I ran PBEsol calculations in the unnamed plane-wave code for 10 crystals of space group Imm2 and collected their maximum zone-centre phonon frequency without LO shift and Debye temperature in the table below.

| crystal | max. phonon at Γ, no LO shift (cm⁻¹) | elastic Debye temperature (K) |
|---|---|---|
| TiSiGeSnO8 | 811.9 | 724.3 |
| AlGa2N3 | 697.7 | 680.8 |
| TaVN2 | 674.6 | 735.5 |
| TiTaWC3 | 673.3 | 655.3 |
| Sc3GaInN5 | 641.5 | 664.7 |
| Be4CdSe4S | 589.2 | 381.3 |
| In2BSb3 | 534.5 | 237.9 |
| Al5AsP3N | 509.1 | 516.6 |
| In3Sb2P | 301.3 | 217.9 |
| Ga2InSb3 | 213.4 | 229.9 |

Of all entries, TiSiGeSnO8 shows the highest maximum zone-centre phonon frequency without LO shift (811.9 cm⁻¹), while Ga2InSb3 shows the lowest maximum zone-centre phonon frequency without LO shift (213.4 cm⁻¹). Crystals with a higher maximum zone-centre phonon frequency without LO shift tend to have a higher Debye temperature as well, though not in every case. An example against the trend: TiSiGeSnO8 has a higher maximum zone-centre phonon frequency without LO shift than TaVN2, 811.9 cm⁻¹ compared with 674.6 cm⁻¹, and still a lower Debye temperature, 724.3 K compared with 735.5 K.